For 13 crystals that contain aluminium, the densities of states near the Fermi level were calculated with revPBE using FLEUR and are given below. The crystal structures were relaxed beforehand with PBEsol. Mean atomic masses are obtained from the chemical formula, not from the calculations.

```
crystal             mean atomic mass (u)  DOS within 0.2 eV of the Fermi level (states/eV per atom)
Ti2AlN (P6_3/mmc)                   34.2                                                      0.465
Al3Rh (Cu3Au type)                  46.0                                                      0.310
Al2RhIr (P4/mmm)                    87.3                                                      0.294
Al4Co2PtRu (Cmmm)                   65.2                                                      0.363
La2AlAs3 (P-6m2)                    88.3                                                      0.477
La6AlSb (P4/mmm)                   122.8                                                      1.325
ZnAlRe2Mo2 (Cm)                    109.4                                                      0.555
TiAl3O6 (R3)                        22.5                                                      0.425
Al2Co3Ir3 (P-6m2)                  100.9                                                      1.418
ScAl3 (Cu3Au type)                  31.5                                                      0.312
Ti3Al2W3 (R32)                      93.6                                                      1.109
Al3Ag (Cu3Au type)                  47.2                                                      0.341
La6AlSn (P4/mmm)                   122.4                                                      1.361
```

The highest density of states near the Fermi level belongs to Al2Co3Ir3 (1.418 states/eV per atom). The lowest belongs to Al2RhIr (0.294 states/eV per atom). Crystals with a higher density of states near the Fermi level mostly have a higher mean atomic mass as well. TiAl3O6 and Al2RhIr run against this tendency. The density of states near the Fermi level is 0.425 states/eV per atom for TiAl3O6 and 0.294 states/eV per atom for Al2RhIr, but the mean atomic mass of TiAl3O6, 22.5 u, is lower than that of Al2RhIr, 87.3 u. The mean density of states near the Fermi level is 1.054 states/eV per atom for the 3 crystals that contain lanthanum and 0.559 states/eV per atom for all others.